Calculations with r2SCAN+D3(BJ) in the unnamed code provide the lattice parameter a, effective hole mass and effective electron mass of 7 crystals of space group P-6m2 that contain nitrogen, which are set out in the table below. Unlike the other columns, the mean atomic mass is not calculated but simply follows from the formula of each crystal.

| crystal | a (Å) | hole mass (mₑ) | mean atomic mass (u) | electron mass (mₑ) |
|---|---|---|---|---|
| B2PN | 2.91 | 0.114 | 16.65 | 0.12 |
| GaBAsN | 3.27 | 0.191 | 42.37 | 0.11 |
| AlBAsN | 3.24 | 0.191 | 31.68 | 0.19 |
| AlBPN | 3.15 | 0.236 | 20.69 | 0.23 |
| GaBPN | 3.19 | 0.257 | 31.38 | 0.25 |
| Sc3InN4 | 3.71 | 0.340 | 38.21 | 0.29 |
| Al2GaB3N6 | 2.88 | 0.530 | 20.01 | 0.87 |

On the whole, crystals with a larger effective hole mass also tend to have a larger effective electron mass, although the tendency is not without exceptions. An exception can be seen in GaBAsN compared with B2PN, since GaBAsN has a larger effective hole mass (0.191 mₑ as opposed to 0.114 mₑ) but a smaller effective electron mass (0.11 mₑ as opposed to 0.12 mₑ). Within this set, Al2GaB3N6 has the largest effective hole mass, at 0.530 mₑ, whereas B2PN has the smallest effective hole mass, at 0.114 mₑ.